Calculated ionisation energy, electron affinity and minimum direct gap (method PBE0@PBE, code GPAW) are tabulated for 14 films with (11-20) faces. Structure relaxation was done separately, with PBEsol, before these calculations.

| crystal | crystal structure | film | ionisation energy (eV) | electron affinity (eV) | minimum direct gap (eV) |
|---|---|---|---|---|---|
| Ge3TeSeS(11-20) | P3m1 | 5.9 Å | 5.31 | 3.719 | 1.9 |
| LiBiO3(11-20) | R-3c | 10.8 Å | 9.09 | 7.146 | 1.9 |
| MgGeN2(11-20) | P3m1 | 12.8 Å | 5.97 | 3.337 | 2.6 |
| MgZnO2(11-20) | R-3m | 4.5 Å | 6.12 | 3.466 | 2.7 |
| Cd2TeSe(11-20) | P3m1 | 8.9 Å | 6.42 | 3.494 | 2.9 |
| ZnCdTe2(11-20) | R3m | 6.6 Å | 6.07 | 3.092 | 3.1 |
| CdSnO3(11-20) | R-3 | 8.2 Å | 8.49 | 5.199 | 3.3 |
| CdS(11-20) | wurtzite | 8.3 Å | 7.16 | 3.633 | 3.5 |
| Cd2SeS(11-20) | P3m1 | 4.2 Å | 7.01 | 3.155 | 3.9 |
| ZnSe(11-20) | wurtzite | 7.9 Å | 6.92 | 3.014 | 3.9 |
| Zn2SeS(11-20) | R3m | 5.8 Å | 6.94 | 3.061 | 4.0 |
| Ga3AlN4(11-20) | P3m1 | 6.3 Å | 7.13 | 3.092 | 4.1 |
| MgZnSe2(11-20) | R3m | 4.1 Å | 7.18 | 2.754 | 4.4 |
| Zn3SeS2(11-20) | P3m1 | 3.9 Å | 7.15 | 2.581 | 4.6 |

Averaged over the 3 crystals that contain tellurium, the minimum direct gap is 2.6 eV, against 3.5 eV for the rest. Where the electron affinity is larger, the minimum direct gap is usually smaller. Compare CdSnO3(11-20) and MgGeN2(11-20): electron affinity 5.199 eV and 3.337 eV, minimum direct gap 3.3 eV and 2.6 eV. Despite the larger electron affinity, CdSnO3(11-20) has the larger minimum direct gap.